Below are maximum zone-centre phonon frequency without LO shift and bulk modulus of 8 crystals that contain gold. None of the values is measured. They were computed in VASP with PBEsol.

```
crystal,"max. phonon at Γ, no LO shift (cm⁻¹)",bulk modulus (GPa)
MgAu2 (I4/mmm),233.75,114.61
ZrCdAu6Se6 (R3),234.97,16.73
AuPd2Bi (Heusler),135.12,146.14
VAu (P4/nmm),220.22,192.81
InAu2Sb (P-6m2),163.10,95.93
HfInAu (half-Heusler),163.22,127.56
RbAuTe (P6_3/mmc),117.58,31.74
AuSnBi (P3m1),132.05,57.47
```

No crystal here exceeds VAu in bulk modulus, at 192.81 GPa. None falls below ZrCdAu6Se6, at 16.73 GPa. There is no clear pattern between the maximum zone-centre phonon frequency without LO shift and the bulk modulus in this data. Compare MgAu2 and ZrCdAu6Se6. Their maximum zone-centre phonon frequencies without LO shift are 233.75 cm⁻¹ and 234.97 cm⁻¹, nearly equal. Their bulk moduli are 114.61 GPa and 16.73 GPa, clearly apart.